Using Quantum ESPRESSO with vdW-DF3-opt2, we computed the volume per atom and density of 8 crystals of two elements. The results are listed in the table. The mean atomic mass was not calculated in the runs. It was worked out from the chemical formula.

| crystal | structure | mean atomic mass (u) | volume per atom (Å³) | density (g/cm³) |
|---|---|---|---|---|
| SO2 | Aea2 | 21.35 | 16.999 | 2.09 |
| AlP | rock salt | 28.98 | 16.242 | 2.96 |
| BP | NiAs type | 20.89 | 10.414 | 3.33 |
| CaSe | rock salt | 59.52 | 25.384 | 3.89 |
| LaN | rock salt | 76.46 | 18.325 | 6.93 |
| RuO2 | rutile | 44.36 | 10.482 | 7.03 |
| CoGe2 | I4/mcm | 68.06 | 13.575 | 8.33 |
| NbW | Cmmm | 138.37 | 16.618 | 13.83 |

Of all the crystals in the table, NbW had the highest density (13.83 g/cm³), and SO2 had the lowest density (2.09 g/cm³). Crystals with a higher density tended to have a higher mean atomic mass as well.

This did not hold for BP and SO2. The density of BP was higher, 3.33 g/cm³ against 2.09 g/cm³, yet its mean atomic mass was lower, 20.89 u against 21.35 u. The volume per atom explained why SO2 was less dense than BP despite its heavier atoms: it was 16.999 Å³ for SO2 against 10.414 Å³ for BP.